### Calculated minimum optical phonon frequency, Young's modulus and formation energy for crystals of space group Amm2

Calculations with PET-OMat-S in UPET 0.3.1 gave the minimum optical phonon frequency, Young's modulus and formation energy of the 9 crystals of space group Amm2 listed here.

| crystal | min. optical phonon at Γ (cm⁻¹) | Young's modulus (GPa) | formation energy (eV/atom) |
|---|---|---|---|
| Zr3Ta3Sn4 | 56.0 | 120.4 | −0.1107 |
| TiWSi2Ge2 | 132.7 | 249.8 | −0.2178 |
| Fe3Co5B4 | 139.0 | 315.8 | −0.2791 |
| TiCoSi4 | 63.1 | 119.5 | −0.2935 |
| TiAl4Mo | 172.6 | 150.8 | −0.2992 |
| Zr3Ta3Ga4 | 88.5 | 220.1 | −0.3543 |
| VMnAl2B2 | 217.9 | 313.2 | −0.4434 |
| ZrTiPdSi3 | 108.2 | 142.1 | −0.5455 |
| Ta2VCN2 | 163.1 | 401.0 | −0.8497 |

The crystals with the higher minimum optical phonon frequency generally also had the higher Young's modulus. Not every crystal followed this tendency. TiAl4Mo, with a minimum optical phonon frequency of 172.6 cm⁻¹, had a higher minimum optical phonon frequency than TiWSi2Ge2 (132.7 cm⁻¹), yet its Young's modulus of 150.8 GPa was lower than the 249.8 GPa of TiWSi2Ge2. The tendency did not hold for VMnAl2B2 and Ta2VCN2 either. Of the two, VMnAl2B2 had the higher minimum optical phonon frequency (217.9 cm⁻¹, against 163.1 cm⁻¹ for Ta2VCN2), and yet the Young's modulus of VMnAl2B2, 313.2 GPa, was lower than the 401.0 GPa of Ta2VCN2. Taken separately, the 4 crystals that contain titanium averaged 165.6 GPa in Young's modulus, while the others averaged 274.1 GPa. Of the crystals listed, Ta2VCN2 had the highest Young's modulus, 401.0 GPa, and TiCoSi4 had the lowest Young's modulus, 119.5 GPa. These calculations gave no evidence on whether all the crystals can be made, and some are known only on paper.